**Formation energy, volume per atom and density for a set of crystals that contain selenium**

In the table below are the formation energy, volume per atom and density of 8 crystals that contain selenium. These values were not taken from elsewhere but calculated by us with rev-vdW-DF2 in VASP 6.6.1. The mean atomic mass depends only on the formula, so it is not an outcome of the calculations.

| crystal | formation energy (eV/atom) | mean atomic mass (u) | volume per atom (Å³) | density (g/cm³) |
|---|---|---|---|---|
| CdSe4S (Pmn2_1) | 0.0296 | 77 | 31.685 | 4.0 |
| Pd2Se3S (Pc) | -0.2789 | 80 | 20.620 | 6.5 |
| Cd4Se3S (Pmm2) | -0.4077 | 90 | 24.392 | 6.1 |
| Sn4TeSeS2 (Pmm2) | -0.4324 | 93 | 26.918 | 5.7 |
| TaSnSe4 (P2/m) | -0.5402 | 103 | 24.983 | 6.8 |
| TaW2MoSe8 (Pmm2) | -0.6416 | 106 | 20.853 | 8.5 |
| NbW3Se3S5 (P3m1) | -0.8627 | 87 | 19.196 | 7.5 |
| Zr2TiSe4S2 (P-3m1) | -1.3575 | 68 | 22.862 | 4.9 |

Looking across the table, the mean atomic mass and the density mostly move together, so that a higher mean atomic mass usually comes with a higher density. The comparison between Sn4TeSeS2 and Pd2Se3S runs the other way. Although the mean atomic mass of Sn4TeSeS2 is higher, at 93 u against 80 u, its density is lower, at 5.7 g/cm³ against 6.5 g/cm³. The comparison between Sn4TeSeS2 and Pd2Se3S is decided by the space each atom occupies. The atoms of Sn4TeSeS2 are heavier, but with a volume per atom of 26.918 Å³ against 20.620 Å³ they are spread out enough that Sn4TeSeS2 ends up the less dense crystal, since density is the mean atomic mass divided by the volume per atom. The highest density in the table belongs to TaW2MoSe8 (8.5 g/cm³), and the lowest to CdSe4S (4.0 g/cm³).